**Calculated density of states near the Fermi level and orbital moment of the most magnetic element of crystals that contain nickel**

The following table gives calculated density of states near the Fermi level and orbital moment of the most magnetic element for 13 crystals that contain nickel. The calculations used PBEsol as implemented in GPAW 26.7.0.

| crystal | structure | DOS within 0.2 eV of the Fermi level (states/eV per atom) | orbital moment of the most magnetic element (μB) |
|---|---|---|---|
| Co2NiPt | P4/mmm | 1.0 | 0.10 |
| CrNi5 | Cmmm | 1.5 | 0.01 |
| Co3Ni2 | P-3m1 | 1.1 | 0.08 |
| Ni5Cu3 | R-3m | 1.2 | 0.04 |
| CoNi2 | CdI2 type | 1.2 | 0.08 |
| Fe2CoNi | I4/mmm | 1.2 | 0.07 |
| FeNiSb | P-62m | 0.9 | 0.10 |
| GaCo4Ni3 | P4/mmm | 1.2 | 0.10 |
| CrNiGe | P6_3/mmc | 0.8 | -0.01 |
| Co2NiRh | Pmm2 | 1.0 | 0.08 |
| FeNiAs | P-62m | 0.8 | 0.06 |
| Ni3Pt | Cu3Au type | 1.6 | 0.02 |
| CoNi | WC type | 1.0 | 0.08 |

Averaged over the 7 crystals that contain cobalt, the orbital moment of the most magnetic element is 0.08 μB, compared with 0.04 μB for the remaining entries. The table shows no clear relation between the density of states near the Fermi level and the orbital moment of the most magnetic element.